Below are the maximum zone-centre phonon frequency without LO shift, minimum optical phonon frequency, minimum direct gap and mean nearest-neighbour distance of 13 crystals of space group P4mm that contain oxygen. All values were calculated with PBE+D3(BJ) in VASP 6.6.1.

```
crystal    max. phonon at Γ, no LO shift (cm⁻¹)  min. optical phonon at Γ (cm⁻¹)  minimum direct gap (eV)  mean nearest-neighbour distance (Å)
CdSn3O4                                   510.2                             19.6                     1.19                                 2.21
MgPbO2                                    551.7                            180.2                     2.37                                 2.11
ZnPb3O4                                   476.5                             28.6                     1.77                                 2.23
LiNbSb2O6                                 783.2                           −117.6                     1.13                                 2.04
SrSnO2                                    361.7                            143.2                     1.24                                 2.29
MgGeO3                                    746.6                            −64.4                     2.41                                 1.87
LiAsO2                                    596.4                           −102.9                     1.56                                 1.92
SnPbO2                                    428.7                             97.2                     1.74                                 2.26
As2IBrO2                                  466.9                           −149.4                     1.24                                 2.44
SrZrI2O2                                  489.6                            −33.3                     2.08                                 2.57
BaZrI2O2                                  472.5                            −48.1                     1.80                                 2.63
MgGeO2                                    646.7                             90.2                     2.07                                 2.00
LiSbO2                                    530.5                            250.8                     1.56                                 1.99
```

The maximum zone-centre phonon frequency without LO shift ranges from 361.7 cm⁻¹ for SrSnO2 to 783.2 cm⁻¹ for LiNbSb2O6. As a tendency, the maximum zone-centre phonon frequency without LO shift decreases as the mean nearest-neighbour distance increases, so crystals with a larger mean nearest-neighbour distance mostly show a lower maximum zone-centre phonon frequency without LO shift. LiNbSb2O6 goes against this tendency: its mean nearest-neighbour distance is larger than that of LiAsO2 (2.04 Å against 1.92 Å), yet its maximum zone-centre phonon frequency without LO shift is higher (783.2 cm⁻¹ against 596.4 cm⁻¹). The comparison of SrZrI2O2 and SnPbO2 gives one more exception. For SrZrI2O2, the mean nearest-neighbour distance is 2.57 Å and the maximum zone-centre phonon frequency without LO shift is 489.6 cm⁻¹, while for SnPbO2 they are 2.26 Å and 428.7 cm⁻¹, so here the larger mean nearest-neighbour distance comes with a maximum zone-centre phonon frequency without LO shift that is higher. For the 3 crystals that contain tin, the mean maximum zone-centre phonon frequency without LO shift comes to 433.5 cm⁻¹. The remaining crystals have a mean of 576.1 cm⁻¹.

In the phonon table, negative frequencies stand for imaginary frequencies. They show that the structure is not stable in this form.